Below are elastic constant C12, formation energy and volume per atom of 7 crystals of space group R-3m, all computed with PET-OMat-S in UPET 0.3.1.

```
crystal     C12 (GPa)  formation energy (eV/atom)  volume per atom (Å³)
CaCN2           31.69                     -0.9796                 14.91
CuPTe2          49.65                      0.1457                 21.97
Ni6Pt          152.48                      0.0350                 11.72
Sc3InN4        101.23                     -1.3935                 11.90
InFe2Co4Si     122.61                     -0.1519                 12.22
La2BiSb         26.26                     -1.1488                 36.03
Li4InAuGe2      29.31                     -0.3214                 16.24
```

Elastic constant C12 ranges from 26.26 GPa for La2BiSb to 152.48 GPa for Ni6Pt. A higher elastic constant C12 tends to go with a smaller volume per atom. CuPTe2 and CaCN2 break the pattern. The elastic constant C12 of CuPTe2 is higher (49.65 GPa against 31.69 GPa), but its volume per atom is larger (21.97 Å³ against 14.91 Å³).